I calculated the interlayer binding energy, layer spacing and mean nearest-neighbour distance for 6 sheets that contain niobium with PBE+D3(BJ), using GPAW, and list the results below.

```
crystal                           form  binding energy of the two layers (J/m²)  layer spacing (Å)  mean nearest-neighbour distance (Å)
NbSe2             parallel, Se over Se                                    0.398              6.739                               2.5933
NbSbC2            parallel, Sb over Nb                                    0.908              6.194                               2.0953
NbSeS           turned 180°, Se over S                                    0.391              6.571                               2.5080
NbBrN          turned 180°, Br over Br                                    0.484              5.528                               2.2755
NbS2      turned 180°, S over a hollow                                    0.572              5.802                               2.4654
NbTeSe   turned 180°, Se over a hollow                                    0.659              6.359                               2.6572
```

- As a rule, a larger layer spacing goes with a larger mean nearest-neighbour distance in this table, with some exceptions.
- The tendency does not hold for NbSe2 and NbTeSe. Although NbSe2 has the larger layer spacing, 6.739 Å compared with 6.359 Å, its mean nearest-neighbour distance of 2.5933 Å is smaller than the 2.6572 Å of NbTeSe.
- The mean nearest-neighbour distance ranges from 2.0953 Å for NbSbC2 to 2.6572 Å for NbTeSe.